For 7 crystals of two elements, volumes per atom were calculated with PBEsol+D3 in GPAW and are given in the table. The mean atomic mass was derived from the formula alone.

| crystal | volume per atom (Å³) | mean atomic mass (u) |
|---|---|---|
| TaSi2 (P6_422) | 14.08 | 79.04 |
| BiO (R3m) | 20.66 | 112.49 |
| SiC (wurtzite) | 10.32 | 20.05 |
| Mo3Si (Pm-3n) | 14.07 | 78.98 |
| IrSn2 (fluorite) | 20.69 | 143.21 |
| TaS2 (P6_3/mmc) | 17.64 | 81.69 |
| HfN (zinc blende) | 14.26 | 96.25 |

The largest volume per atom was found for IrSn2, at 20.69 Å³. The smallest volume per atom was that of SiC, at 10.32 Å³. On the whole, a higher mean atomic mass went with a larger volume per atom in this table.

HfN and TaS2 did not fit the tendency. HfN had the higher mean atomic mass, 96.25 u against 81.69 u, and still the smaller volume per atom, 14.26 Å³ against 17.64 Å³. Of the crystals listed, 3 contain silicon. Their mean volume per atom was 12.82 Å³, that of the others 18.31 Å³.